Change in volume per atom and maximum gap near the Fermi level in point defects in crystals that contain oxygen

Here we compare change in volume per atom and maximum gap near the Fermi level for 14 point defects in crystals that contain oxygen. The values come from calculations with PBE, run in VASP 6.6.1.

```
crystal,crystal structure,defect,change in volume (%),max. gap near the Fermi level (eV)
AgIO4,I-42m,"25% Te, −1% biaxial strain in the (001) plane",2.00,0.314
SiGeSn2O8,Cmm2,"Sb-doped, cell of 24 atoms",1.65,0.454
Cu2O,Pn-3m,12.5% N,-0.62,0.468
AlAgO2,R-3m,"Ge-doped, cell of 28 atoms",2.45,0.989
Li2ZnSnO4,C2/m,25% Mg,4.39,1.362
BaSnO3,cubic perovskite,"Zr-doped, cell of 40 atoms",0.40,1.365
Sr2CaO3,P-3m1,"16.7% N, −2.4% biaxial strain in the (0001) plane",1.78,1.580
Mg6ZnO7,R-3m,4.76% Cl,7.11,1.826
Si3GeO8,Pmmm,12.5% Cl,38.79,1.908
SiGe3O8,P2/m,8.33% Al,-0.25,2.129
CdSO4,Pmn2_1,"Li-doped, cell of 24 atoms",-2.19,3.389
LaLuTa2O8,C2,"Nb-doped, cell of 24 atoms",0.04,3.684
MgSiO3,Imm2,16.7% Al,1.76,4.379
Al2SiO5,Pnma,"Zn-doped, cell of 32 atoms",2.64,4.508
```

Compare the two ends. Si3GeO8 with 12.5% Cl shows the largest change in volume per atom, 38.79 %. Li-doped CdSO4 shows the smallest change in volume per atom, -2.19 %. Compare maximum gap near the Fermi level with change in volume per atom. No clear pattern emerges in this table. The 3 crystals that contain germanium have a mean change in volume per atom of 13.40 %. The others average 1.80 %.